The table holds calculated mean nearest-neighbour distance, Fermi velocity and density of states near the Fermi level for 11 crystals of two elements. All runs used PBE in SIESTA.

```
crystal	structure	mean nearest-neighbour distance (Å)	mean Fermi velocity (×10⁵ m/s)	DOS within 0.2 eV of the Fermi level (states/eV per atom)
TiPt	CsCl type	2.75	3.8	1.454
Ru2Mo	I4/mmm	2.70	4.2	1.330
NbRu3	Cu3Au type	2.76	4.8	1.140
MnRh	CsCl type	2.63	3.6	0.839
LiIr	WC type	2.66	4.2	0.663
TiO	rock salt	2.15	5.6	0.636
TiAu	P4/nmm	2.74	4.2	0.538
Li3Si	Cu3Au type	2.81	6.5	0.528
Al3In	Cu3Au type	3.00	12.3	0.454
TaW3	Fm-3m	2.78	7.6	0.395
Al3Cu	P-3m1	2.68	10.1	0.348
```

The Fermi velocity and the density of states near the Fermi level tend to move in opposite directions in this table. Compare Ru2Mo with MnRh: Ru2Mo has the higher Fermi velocity (4.2 ×10⁵ m/s versus 3.6 ×10⁵ m/s), but a density of states near the Fermi level (1.330 states/eV per atom) that is higher than that of MnRh (0.839 states/eV per atom). The tendency also fails for NbRu3 and LiIr. I get 4.8 ×10⁵ m/s and 4.2 ×10⁵ m/s for the Fermi velocity, so NbRu3 has the higher Fermi velocity, but I get 1.140 states/eV per atom and 0.663 states/eV per atom for the density of states near the Fermi level, so its density of states near the Fermi level is higher. Of all entries, TiPt shows the highest density of states near the Fermi level, 1.454 states/eV per atom. At the other end is Al3Cu, with 0.348 states/eV per atom.